## Calculated surface energy and band gap of films that contain scandium

The table below lists the surface energy and band gap of 10 films that contain scandium, all calculated with PBEsol in the unnamed plane-wave code.

| crystal | crystal structure | film | surface energy (J/m²) | band gap (eV) |
|---|---|---|---|---|
| ScIn3C3(11-20) | P-6m2 | 9.5 Å | 0.352 | 0.0 |
| MgSc2N(11-20) | P6_3/mmc | 6.4 Å | 1.414 | 0.0 |
| Sc4AlN5(100) | C2/m | 9.0 Å | 3.607 | 0.0 |
| YScSb(100) | P4/nmm | 10.7 Å | 1.306 | 0.0 |
| ScVSi4(110) | F222 | 8.3 Å | 2.019 | 0.0 |
| ScTaRu2(110) | Heusler | 11.1 Å | 2.607 | 0.0 |
| YSc3InN5(110) | I4mm | 9.2 Å | 1.056 | 0.7 |
| Sc3GaIn2N6(010) | C2/m | 14.4 Å | 2.066 | 0.7 |
| ScGaN2(10-10) | R-3m | 5.4 Å | 1.647 | 0.9 |
| LaScO3(100) | Pnma | 5.8 Å | 1.126 | 3.4 |

If one sorts the table by surface energy, the band gap shows no clear pattern along the list. Of all the crystals in the table, Sc4AlN5(100) has the highest surface energy, 3.607 J/m², and ScIn3C3(11-20) the lowest, 0.352 J/m². The 3 crystals that contain indium have a mean surface energy of 1.158 J/m², the others one of 1.961 J/m².